For 13 crystals of space group Pm that contain nitrogen, we calculated band gap and mean nearest-neighbour distance with PBE in the unnamed plane-wave code. The results are in the table. Mean atomic masses come from the formulas, not from the calculations. Whether every crystal here can be made is not clear from these calculations. Some are hypothetical.

```
crystal,band gap (eV),mean atomic mass (u),mean nearest-neighbour distance (Å)
Ga2In2As3N,0.000,76,2.327
ZrHfCN,0.000,74,2.291
AlIn3N4,0.304,53,2.039
AlGa4In3N8,0.629,48,1.985
Ga3InN4,0.835,48,1.985
GaIn2BN4,0.464,46,1.815
Si2Ge3SnN8,1.960,36,1.811
AlGaPN,0.000,35,2.059
HfSi4GeN8,2.685,34,1.771
Al3InN4,2.010,31,1.927
ZrSi2N4,2.137,29,1.801
Sc2GaBN4,1.793,28,1.806
Al2GaBN4,3.182,24,1.749
```

Across the table, the mean nearest-neighbour distance ranges from 1.749 Å for Al2GaBN4 to 2.327 Å for Ga2In2As3N. A larger mean nearest-neighbour distance tends to go with a smaller band gap.

Not all crystals follow this. Ga3InN4 has a larger mean nearest-neighbour distance than GaIn2BN4, 1.985 Å against 1.815 Å. Its band gap, 0.835 eV, is still larger than the 0.464 eV of GaIn2BN4. The mean nearest-neighbour distance of GaIn2BN4 is 1.815 Å, close to the 1.811 Å of Si2Ge3SnN8. Yet the band gap is 0.464 eV for GaIn2BN4 and 1.960 eV for Si2Ge3SnN8.